**Computed minimum direct gaps of crystals of two elements**

The minimum direct gaps of 9 crystals of two elements, calculated at the HLE17 level with VASP, are listed in the table. The crystal structures had been relaxed beforehand with r2SCAN+rVV10. The mean atomic mass column is determined by the formula of each crystal, not by the calculations.

<table>
<tr><th>crystal</th><th>minimum direct gap (eV)</th><th>mean atomic mass (u)</th></tr>
<tr><td>Si2Te (Cmcm)</td><td>0.377</td><td>61</td></tr>
<tr><td>BP (P6_3/mmc)</td><td>1.296</td><td>21</td></tr>
<tr><td>SnS (Cmcm)</td><td>1.317</td><td>75</td></tr>
<tr><td>ZnS (Cmcm)</td><td>2.861</td><td>49</td></tr>
<tr><td>BN (P-6m2)</td><td>5.265</td><td>12</td></tr>
<tr><td>BN (Fmm2)</td><td>5.289</td><td>12</td></tr>
<tr><td>BN (P6_3/mmc)</td><td>5.421</td><td>12</td></tr>
<tr><td>BN (wurtzite)</td><td>9.361</td><td>12</td></tr>
<tr><td>BN (zinc blende)</td><td>9.945</td><td>12</td></tr>
</table>

As a general tendency, crystals whose mean atomic mass is higher have a smaller minimum direct gap. One counterexample is found in SnS, whose mean atomic mass is higher than that of Si2Te (75 u against 61 u) while its minimum direct gap is larger (1.317 eV against 0.377 eV). The largest minimum direct gap is found for BN (zinc blende) (9.945 eV), the smallest for Si2Te (0.377 eV).